### Calculated values of work function and density of states near the Fermi level for films with (001) faces

The following table holds the work function and density of states near the Fermi level of 13 films with (001) faces. Each value was obtained from an r2SCAN calculation in VASP. The calculations start from structures relaxed with another method, LDA.

| crystal | crystal structure | film | work function (eV) | DOS within 0.2 eV of the Fermi level (states/eV per atom) |
|---|---|---|---|---|
| ZrHf2C3(001) | Immm | 14.6 Å | 3.6 | 0.26 |
| Nb2W3Mo2(001) | C2/m | 14.0 Å | 4.0 | 0.67 |
| TiSi2(001) | Cmcm | 5.3 Å | 4.5 | 0.45 |
| Ag(001) | fcc | 4.0 Å | 4.4 | 0.30 |
| Co4Cu(001) | Immm | 18.2 Å | 4.2 | 0.76 |
| Ba2IrO4(001) | I4/mmm | 19.6 Å | 2.1 | 0.47 |
| RhRu2(001) | C2/c | 6.4 Å | 5.1 | 1.38 |
| MnSe(001) | rock salt | 12.8 Å | 3.9 | 0.39 |
| Ti2Ag(001) | I4/mmm | 5.9 Å | 4.1 | 2.00 |
| RhSn(001) | P2_13 | 5.1 Å | 4.4 | 0.49 |
| MoO2(001) | P4_2/mnm | 4.0 Å | 3.2 | 0.24 |
| LaSi(001) | Pnma | 11.9 Å | 3.2 | 0.79 |
| TiN(001) | rock salt | 8.3 Å | 2.6 | 0.50 |

At 2.00 states/eV per atom, the density of states near the Fermi level of Ti2Ag(001) is the highest in the table. At the other end stands MoO2(001), with 0.24 states/eV per atom. The work function does not follow the density of states near the Fermi level in any evident way.